**Films that contain platinum: mean nearest-neighbour distance and surface energy**

Listed are 7 films that contain platinum together with their mean nearest-neighbour distance and surface energy. The numbers come from calculations with SevenNet-0, run in SevenNet 0.13.0.

```
crystal          crystal structure    film  mean nearest-neighbour distance (Å)  surface energy (J/m²)
Fe2Ni9Pt(0001)               P-3m1  12.4 Å                                 2.48                    1.9
CoNiPt(100)                 P4/nmm   5.3 Å                                 2.47                    1.6
LiPt2Sn(10-10)            P6_3/mmc   3.9 Å                                 2.61                    1.2
MnFe2NiPt2(110)             P4/mmm   3.8 Å                                 2.46                    1.1
NiPtSi2(100)                Pmn2_1   7.0 Å                                 2.32                    1.0
CoNi2PtSi4(001)             P2_1/m   7.7 Å                                 2.34                    1.0
Pt2SiGe(100)                Pmn2_1   5.4 Å                                 2.39                    0.9
```

The largest mean nearest-neighbour distance in the table belongs to LiPt2Sn(10-10), at 2.61 Å. At the other end, NiPtSi2(100) has the smallest mean nearest-neighbour distance, at 2.32 Å. The mean nearest-neighbour distance mostly follows the surface energy. Crystals whose surface energy is higher generally show a larger mean nearest-neighbour distance. Compare NiPtSi2(100) with Pt2SiGe(100). The surface energy is 1.0 J/m² for NiPtSi2(100) and 0.9 J/m² for Pt2SiGe(100), so NiPtSi2(100) has the higher surface energy. Even so, its mean nearest-neighbour distance is smaller: 2.32 Å against 2.39 Å.